Crystals of space group C2: formation energy and mean nearest-neighbour distance from calculation

Listed here are 10 crystals of space group C2 together with their formation energy and mean nearest-neighbour distance, which were obtained from PET-OMat-S+D3(BJ) calculations in UPET. The column of mean atomic masses is derived from the formulas rather than computed.

```
crystal     formation energy (eV/atom)  mean atomic mass (u)  mean nearest-neighbour distance (Å)
Li6HS2Cl                       -1.2318                    14                                2.083
Zr3SiGe2N8                     -0.9358                    40                                1.860
Li4SiCS6                       -0.8155                    22                                2.055
Na4SiCS6                       -0.8109                    27                                2.198
ZnAl4CdSe8                     -0.7796                    66                                2.424
ZnIn4CdSe8                     -0.5543                    91                                2.569
Zn2BeHgTe4                     -0.2637                   106                                2.594
In5AgTe8                       -0.2568                   122                                2.794
In5CuTe8                       -0.2550                   118                                2.726
Ga6Sb2AsP3                     -0.2273                    69                                2.436
```

Crystals with a higher mean atomic mass tend to have a higher formation energy as well. This does not hold for Zn2BeHgTe4 compared with Ga6Sb2AsP3. With a higher mean atomic mass, 106 u versus 69 u, Zn2BeHgTe4 nonetheless has a lower formation energy, -0.2637 eV/atom versus -0.2273 eV/atom. The lowest formation energy is found for Li6HS2Cl (-1.2318 eV/atom), the highest formation energy for Ga6Sb2AsP3 (-0.2273 eV/atom).